This table shows the density, Debye temperature, longitudinal speed of sound and Poisson's ratio of 6 crystals that contain germanium. None of the values is measured: all were calculated in VASP 6.6.1 with PBE.

| crystal | density (g/cm³) | elastic Debye temperature (K) | longitudinal speed of sound (km/s) | Poisson's ratio |
|---|---|---|---|---|
| SiGe5N8 (I-4) | 5.29 | 665 | 7.97 | 0.266 |
| SiGe2SnO8 (Pmmm) | 5.76 | 695 | 7.97 | 0.261 |
| SiGe2SnO8 (P2) | 5.94 | 671 | 7.82 | 0.279 |
| Si2GeSn (P-4m2) | 4.14 | 365 | 5.39 | 0.218 |
| CaGe2 (R-3m) | 4.27 | 312 | 4.65 | 0.236 |
| PtGe (CsCl type) | 13.68 | 101 | 3.33 | 0.473 |

The density ranges from 4.14 g/cm³ for Si2GeSn to 13.68 g/cm³ for PtGe. There is a tendency in the table for the Poisson's ratio to be higher where the density is higher. SiGe2SnO8 (Pmmm) and SiGe5N8 are one example that goes against this tendency. SiGe2SnO8 (Pmmm) has the higher density (5.76 g/cm³ against 5.29 g/cm³), but its Poisson's ratio is lower: 0.261 against 0.266.